This section reports minimum direct gaps of 10 crystals that contain aluminium, computed with revPBE in GPAW. The input structures were relaxed with PBE prior to this work. The mean atomic mass is not a calculated quantity. It follows directly from the chemical formula. The results say nothing about whether every crystal listed can be produced. Some of them exist only on paper.

| crystal | mean atomic mass (u) | minimum direct gap (eV) |
|---|---|---|
| AlGa2P2N (Imm2) | 40.40 | 0.466 |
| Al2GaInN4 (P3m1) | 36.82 | 1.043 |
| Al3Ga2As3P2 (Imm2) | 50.71 | 1.442 |
| AlInP2 (R3m) | 50.94 | 1.526 |
| AlB2AsP2 (P3m1) | 30.91 | 1.587 |
| Y3AlGa3InN8 (Pm) | 45.61 | 1.629 |
| AlGaInN3 (P3m1) | 42.26 | 1.730 |
| InAlN2 (I4_1/amd) | 42.45 | 1.924 |
| LaAl2BiO6 (P-3m1) | 49.78 | 2.572 |
| ScAlN2O8 (C2) | 19.00 | 3.841 |

ScAlN2O8 has the largest minimum direct gap in this set (3.841 eV). The smallest value is that of AlGa2P2N (0.466 eV). Within this set, the mean atomic mass does not follow the minimum direct gap in any evident way. A mean minimum direct gap of 1.262 eV is found for the 5 crystals that contain gallium, and one of 2.290 eV for the rest.